A table of crystals that contain vanadium with their elastic constant C33 and elastic constant C11

The table lists 9 crystals that contain vanadium with their elastic constant C33 and elastic constant C11, calculated with PBEsol in VASP.

```
crystal  structure  C33 (GPa)  C11 (GPa)
TaV2N3         R32        902      638.9
TiV2N3      I4/mmm        593      578.9
ZrV2C3      I4/mmm        590      500.9
YVO4      I4_1/amd        316      248.1
V2Sn        I4/mmm        259      246.7
LaVBN       P4/nmm        297      224.2
VAu         P4/nmm        231      215.9
Sr3V2O8       R-3m        221      124.4
Rb2KVO8      I-42m         47       76.9
```

A higher elastic constant C11 tends to go with a higher elastic constant C33 in this table. V2Sn and LaVBN go against this tendency: V2Sn has the higher elastic constant C11 (246.7 GPa against 224.2 GPa), yet its elastic constant C33, 259 GPa, is lower than that of LaVBN, 297 GPa. A mean elastic constant C33 of 597 GPa holds for the 3 crystals that contain nitrogen, against 277 GPa for the rest.